The table below lists maximum atomic spin moment and maximum gap near the Fermi level for 10 point defects in crystals that contain bismuth. These are calculated values, obtained with PBE using SIESTA 5.4.2.

| crystal | crystal structure | defect | max. spin moment of an atom (μB) | max. gap near the Fermi level (eV) |
|---|---|---|---|---|
| Sc2FeBiO6 | R3 | Bi-on-Sc antisite (site 1 of 2), cell of 40 atoms | 3.942 | 0.87 |
| In3BiO6 | R3 | Pb-doped, cell of 30 atoms | 0.187 | 1.08 |
| Li2NbBiO6 | R-3 | 16.7% P | 0.687 | 0.53 |
| NbBiO4 | Pnna | N-doped, cell of 48 atoms | 0.793 | 1.70 |
| AlBi3O6 | R3 | Sn-doped, cell of 30 atoms | 0.418 | 1.09 |
| InBi2SbTe6 | – | Sb-on-Te antisite (next to 1 Bi and 2 In), sheet, cell of 20 atoms | 0.368 | 0.50 |
| BiSbSe3 | – | 25% Mn, sheet | 3.898 | 0.38 |
| KBiS2 | R-3m | Bi vacancy, cell of 27 atoms | 0.231 | 1.70 |
| SiBi12O20 | I23 | N-doped, cell of 33 atoms | 0.744 | 1.37 |
| BiBr3 | – | 12.5% Ti, sheet | 0.938 | 2.17 |

Of all the entries, BiBr3 with 12.5% Ti comes out with the largest maximum gap near the Fermi level (2.17 eV) and BiSbSe3 with 25% Mn with the smallest (0.38 eV). I could not see any consistent connection between the maximum gaps near the Fermi level and the maximum atomic spin moments in this set.